### Table of degree of spin polarisation near the Fermi level and net spin moment per atom for crystals that contain phosphorus

Using VASP, I obtained the degree of spin polarisation near the Fermi level and net spin moment per atom of 10 crystals that contain phosphorus at the r2SCAN level. These calculated values are listed in the table. I took the crystal structures from earlier relaxations performed with PBE. Unlike the other columns, the mean atomic mass is not a result of the calculations but is fixed by the formula.

| crystal | degree of spin polarisation (%) | mean atomic mass (u) | net moment per atom (μB) |
|---|---|---|---|
| FeMoSbP (Pm) | 5.2 | 76 | 0.4 |
| CrFeBP (Pmn2_1) | 5.2 | 37 | 0.7 |
| TiMnP2 (P-3m1) | 6.7 | 41 | 0.8 |
| MnNiP (P-62m) | 24.6 | 48 | 1.1 |
| TaMnP2 (P-3m1) | 25.6 | 74 | 0.6 |
| ScCo3P2 (P6/mmm) | 34.6 | 47 | 0.0 |
| MnP (Pnma) | 38.7 | 43 | 0.8 |
| Cr2AsP (P-6m2) | 40.9 | 52 | 1.4 |
| Mn2PBr (R3m) | 71.6 | 55 | 2.4 |
| TiAlGa2P4 (Pm) | 83.3 | 42 | 0.1 |

The net spin moment per atom and the degree of spin polarisation near the Fermi level show no consistent relation across these crystals.